**Computed minimum direct gap, electron affinity and ionisation energy of films that contain mercury**

The table lists 9 films that contain mercury with their minimum direct gap, electron affinity and ionisation energy. We calculated these values with HSE06@PBE, using GPAW 26.7.0. All structures had been relaxed with r2SCAN before these calculations.

```
crystal,crystal structure,film,minimum direct gap (eV),electron affinity (eV),ionisation energy (eV)
Mg3HgSe2S2(11-20),P3m1,4.1 Å,3.508,3.19,6.699
ZnHgSeS(11-20),P3m1,4.1 Å,3.028,3.63,6.656
ZnHgS2(11-20),R3m,4.0 Å,2.869,3.75,6.616
MgHg2S3(11-20),P3m1,4.1 Å,2.753,3.80,6.554
HgSe(10-10),P3_121,9.8 Å,1.969,4.43,6.377
MgHgTeSe(11-20),R3m,4.4 Å,2.824,3.30,6.127
MgHg2Te3(100),I-4m2,9.2 Å,1.662,3.94,5.604
Zn5HgTe6(010),Cm,13.0 Å,2.030,3.50,5.534
ZnCdHgTe3(100),Imm2,6.7 Å,1.831,3.66,5.488
```

A higher ionisation energy usually goes with a larger minimum direct gap in this set. MgHg2S3(11-20) and MgHgTeSe(11-20) form an exception. MgHg2S3(11-20) leads in ionisation energy, with 6.554 eV against 6.127 eV. Its minimum direct gap is smaller nonetheless, with 2.753 eV against 2.824 eV. Among these crystals, the minimum direct gap is largest for Mg3HgSe2S2(11-20) (3.508 eV). It is smallest for MgHg2Te3(100) (1.662 eV).